The table lists densities of states near the Fermi level for 13 crystals of space group Pm, calculated with MS2 in VASP. The crystal structures were relaxed beforehand with PBE. The mean atomic mass is not a calculated result. It follows from the formula.

```
crystal     mean atomic mass (u)  DOS within 0.2 eV of the Fermi level (states/eV per atom)
Ga2In2SbN3                    67                                                      0.146
Pd3PtSiGe3                    95                                                      0.256
CoNi3Si4                      43                                                      0.258
CoNiPt2Si4                    78                                                      0.293
CoNiSi4Ge2                    47                                                      0.365
Mn3FeP4                       43                                                      0.382
Ti2Nb2CN                      51                                                      0.457
Ti2Ta2CN                      81                                                      0.477
HfTa3Si4                     104                                                      0.492
HfNiIr2Si4                    92                                                      0.504
Ti2V2CN                       37                                                      0.535
Ti2Mo2CN                      52                                                      0.556
Ta3AgW4                      173                                                      0.714
```

Sorting by mean atomic mass gives no clear pattern in density of states near the Fermi level. The 3 crystals that contain tantalum have a mean density of states near the Fermi level of 0.561 states/eV per atom, the others one of 0.375 states/eV per atom.

The highest density of states near the Fermi level belongs to Ta3AgW4, at 0.714 states/eV per atom. The lowest belongs to Ga2In2SbN3, at 0.146 states/eV per atom. Density of states near the Fermi level shows no steady trend down the group in the series Ti2V2CN 0.535 states/eV per atom, Ti2Nb2CN 0.457 states/eV per atom, Ti2Ta2CN 0.477 states/eV per atom.